For this part of the report we calculated the maximum atomic spin moment and maximum gap near the Fermi level of 10 point defects in crystals that contain nitrogen using PBEsol in Quantum ESPRESSO, and the results are collected in the table. We did not relax the structures in this step. They had already been relaxed with PBE.

| crystal | crystal structure | defect | max. spin moment of an atom (μB) | max. gap near the Fermi level (eV) |
|---|---|---|---|---|
| Si2GeN4 | Cc | Ge vacancy, cell of 27 atoms | 0.463 | 2.4 |
| KLiHfN2 | P-4m2 | Hf vacancy, cell of 29 atoms | 0.434 | 1.7 |
| ScAlN2 | P-4m2 | Sc vacancy, cell of 31 atoms | 0.449 | 1.6 |
| Na3BN2 | P2_1/c | Hg-doped, cell of 24 atoms | 0.362 | 0.9 |
| Si2N2O | Cmc2_1 | B-doped, cell of 30 atoms | 0.170 | 4.7 |
| Ge2SiN4 | Cc | Ge vacancy (site 2 of 2), cell of 27 atoms | 0.471 | 1.6 |
| Si3Ge3N8 | Pm | 12.5% C | 0.373 | 1.7 |
| Si3N4 | I-43d | N vacancy, cell of 27 atoms | 0.046 | 1.8 |
| AlN | wurtzite | H interstitial, cell of 37 atoms | 0.417 | 2.1 |
| ZrHf2N4 | Pm | F interstitial, cell of 29 atoms | 0.420 | 1.8 |

Of all the crystals in the table, B-doped Si2N2O has the largest maximum gap near the Fermi level (4.7 eV) and Hg-doped Na3BN2 the smallest (0.9 eV). Comparing the maximum atomic spin moment with the maximum gap near the Fermi level does not show a clear pattern for these crystals.